## Computed work function, density of states near the Fermi level and mean nearest-neighbour distance of films with (001) faces that contain selenium

Using GPAW with PBEsol, I obtained work function, density of states near the Fermi level and mean nearest-neighbour distance for 8 films with (001) faces that contain selenium. These are listed in the table.

| crystal | crystal structure | film | work function (eV) | DOS within 0.2 eV of the Fermi level (states/eV per atom) | mean nearest-neighbour distance (Å) |
|---|---|---|---|---|---|
| ScIn2Se3(001) | – | 8 Å, In at the surface | 4.3 | 0.80 | 2.731 |
| ScMn2Se3(001) | – | 8 Å, Mn at the surface | 4.1 | 0.39 | 2.610 |
| ScSe(001) | – | 8 Å, Sc at the surface | 3.0 | 0.53 | 2.609 |
| Re2Te3Se(001) | – | 13 Å, Se at the surface | 4.9 | 0.71 | 2.561 |
| Nb4GaSe8(001) | F-43m | 15.5 Å | 4.9 | 0.44 | 2.483 |
| Cr3Se4(001) | C2/m | 16.8 Å | 4.8 | 0.44 | 2.455 |
| CuSe2(001) | Pa-3 | 6.1 Å | 5.2 | 0.85 | 2.412 |
| FeCo2Se4(001) | C2/m | 5.3 Å | 5.1 | 0.90 | 2.241 |

I find the largest work function for CuSe2(001) (5.2 eV) and the smallest for ScSe(001) (3.0 eV). Crystals with a larger mean nearest-neighbour distance mostly have a smaller work function. This does not hold for ScIn2Se3(001) and ScSe(001). Although ScIn2Se3(001) has the larger mean nearest-neighbour distance (2.731 Å against 2.609 Å), its work function of 4.3 eV is larger than that of ScSe(001), 3.0 eV.